Computed density, Fermi velocity and volume per atom across crystals of two elements

Below are 9 crystals of two elements with their density, Fermi velocity and volume per atom, each calculated in SIESTA 5.4.2 using PW91.

```
crystal	structure	density (g/cm³)	mean Fermi velocity (×10⁵ m/s)	volume per atom (Å³)
Sr3In	Fm-3m	3.98	3.849	39.420
TiH	P4_2/mmc	4.05	2.452	10.027
TiB	rock salt	4.19	5.727	11.630
CaIn	CsCl type	4.40	8.916	29.214
TiS	WC type	4.41	2.334	15.053
TiSe	WC type	5.95	2.187	17.686
TaAl3	I4/mmm	6.80	3.355	15.977
MnFe3	Pmm2	8.98	2.969	10.283
IrRu2	CdI2 type	15.51	5.698	14.075
```

The Fermi velocity ranges from 2.187 ×10⁵ m/s for TiSe to 8.916 ×10⁵ m/s for CaIn. No clear trend links Fermi velocity to volume per atom in this table. As a rule, PW91 gives slightly larger volumes than experiment and hence slightly lower densities.